The values in the table were obtained from MACE-MPA-0 calculations in MACE 0.3.16 and cover the Debye temperature, shear modulus and formation energy of 8 crystals of space group Cmc2_1 that contain oxygen. The mean atomic mass in the table was not a result of the calculations but followed from the formula of each crystal.

```
crystal    mean atomic mass (u)  elastic Debye temperature (K)  shear modulus (GPa)  formation energy (eV/atom)
Si2N2O                     20.0                            836                93.40                      -1.740
Li2SnO3                    30.1                            372                27.14                      -1.904
Sc2HfO5                    43.5                            498                67.44                      -3.717
MgZnCd2O4                  47.3                            313                27.97                      -1.647
Si3N2O3                    20.0                            844               101.31                      -1.810
Ga4CO4                     39.4                            404                40.35                      -1.402
Ge3N2O3                    36.7                            526                68.09                      -0.892
Ge2N2O                     37.9                            461                50.53                      -0.637
```

Crystals with a higher shear modulus mostly had a higher Debye temperature as well. Against this tendency, MgZnCd2O4 had a higher shear modulus than Li2SnO3 (27.97 GPa against 27.14 GPa) but a Debye temperature that was lower (313 K against 372 K).